**Crystals of space group Pnnm: calculated volume per atom and lattice parameter c**

Here we give the volume per atom and lattice parameter c for 10 crystals of space group Pnnm. These are calculated values, obtained with SevenNet-l3i5 in SevenNet 0.13.0. The mean atomic mass is not a calculated result. It follows directly from the chemical formula.

| crystal | volume per atom (Å³) | mean atomic mass (u) | c (Å) |
|---|---|---|---|
| SiC | 11.0 | 20 | 3.0929 |
| MnS2 | 14.2 | 40 | 3.2681 |
| FeS2 | 13.6 | 40 | 3.3918 |
| Fe2C | 9.5 | 41 | 2.8264 |
| FeAs2 | 15.4 | 69 | 2.9101 |
| FeSe2 | 16.7 | 71 | 3.6087 |
| RuAs2 | 17.3 | 84 | 3.0207 |
| FeTe2 | 21.3 | 104 | 3.8969 |
| PtGe2 | 18.3 | 113 | 3.0113 |
| AuPtGe2 | 18.8 | 134 | 3.9217 |

On the whole, the higher the mean atomic mass, the larger the volume per atom. The trend has exceptions. Fe2C has a higher mean atomic mass than MnS2 (41 u against 40 u), yet its volume per atom, 9.5 Å³, is smaller than that of MnS2, 14.2 Å³.

Down the group, the volume per atom rises at each step: FeS2 13.6 Å³, FeSe2 16.7 Å³, FeTe2 21.3 Å³. The largest volume per atom in the table, 21.3 Å³, is found for FeTe2. At the other end, Fe2C has the smallest volume per atom, 9.5 Å³.